### Calculated minimum optical phonon frequency, density, volume per atom and Young's modulus of crystals that contain scandium

This table records the minimum optical phonon frequency, density, volume per atom and Young's modulus calculated for 19 crystals that contain scandium. SevenNet 0.13.0 was used with SevenNet-0 throughout.

```
crystal       structure  min. optical phonon at Γ (cm⁻¹)  density (g/cm³)  volume per atom (Å³)  Young's modulus (GPa)
NaLiSc2O4          C2/m                              105             3.36                 11.34                  138.5
KScZr2O6           Pmm2                               70             4.09                 14.70                   64.9
Sc5AlN6            C2/m                              -93             4.22                 11.01                  278.2
YScN2              P3m1                              196             4.30                 15.63                  128.9
ScGaInAs3          P3m1                               43             4.59                 27.36                   43.5
ScInSe3        P6_3/mmc                               31             4.81                 27.39                   22.1
ScGaCu2O4         P-3m1                               41             5.18                 12.24                  103.3
LuSc2AlO6         P-6m2                              -62             5.31                 12.13                  178.8
Sc2TaNbO8            P2                              108             5.65                 12.04                  162.2
Y6ScInN8           C2/m                               88             5.87                 14.24                  210.6
La2Sc4GaInN8       Cmmm                             -103             5.91                 13.25                  188.4
Sc6InBiN8          C2/m                              100             6.02                 12.17                  261.7
YScInN3            I4mm                              116             6.07                 13.25                  223.6
ScTaO4           P2_1/c                               70             6.67                 12.02                  179.9
Ba2ScTaO6          Amm2                               84             6.82                 14.52                  173.3
ScAlBi2O6         P-6m2                               51             6.92                 14.05                  109.4
DyScTe2            R-3m                               77             7.02                 27.35                   56.9
ScRuBi2O6            R3                               66             8.20                 13.37                   93.8
ScAu7Pt            Imm2                               45            16.68                 17.91                   35.7
```

No crystal in the table had a Young's modulus above that of Sc5AlN6, which was 278.2 GPa, or below that of ScInSe3, which was 22.1 GPa. Where the volume per atom was larger, the Young's modulus was usually lower. One counterexample was YScInN3, whose volume per atom of 13.25 Å³ was larger than that of NaLiSc2O4, at 11.34 Å³. Its Young's modulus, 223.6 GPa, was nevertheless higher than the 138.5 GPa found for NaLiSc2O4. The volume per atom of ScGaCu2O4, 12.24 Å³, was close to that of Sc6InBiN8, 12.17 Å³. Their Young's moduli differed clearly, however: 103.3 GPa against 261.7 GPa. Averaged over the 6 crystals that contain nitrogen, the Young's modulus was 215.2 GPa. For the rest it was 104.8 GPa. Negative entries in the phonon table denoted imaginary frequencies. Their presence indicated that the structure was not stable in the form computed.